Listed here are 8 crystals of four elements with their minimum optical phonon frequency, shear modulus and band gap. The values come from calculations with PBE, run in the unnamed plane-wave code.

```
crystal       structure  min. optical phonon at Γ (cm⁻¹)  shear modulus (GPa)  band gap (eV)
YSc3GaN5            R3m                             79.3                  102           0.38
Al2GaTlSb4        P-4m2                             28.8                   24           0.00
GaInCu2O4         P-3m1                             44.0                   42           0.34
LiZrNbCu           Pmm2                             54.3                   35           0.00
Sc3GaIn2N6           R3                            104.1                   52           1.57
K3PSe2S2           Fmm2                             57.7                    7           2.15
Cs3La3Si2Br4         Cc                             21.9                    7           0.70
Ca2ZrTiO6        P4/mmm                           −253.9                   91           2.41
```

Sorting the table by minimum optical phonon frequency does not bring the shear moduli into any clear order. Sc3GaIn2N6 shows the highest minimum optical phonon frequency in the table (104.1 cm⁻¹), while Ca2ZrTiO6 shows the lowest (−253.9 cm⁻¹).

With PBE, calculated band gaps usually come out smaller than measured values. By convention, imaginary phonon frequencies are listed in the table as negative numbers. Any such value indicates that the structure is unstable in this form. Calculations of this kind do not show whether all of these crystals can be made, and some exist only on paper.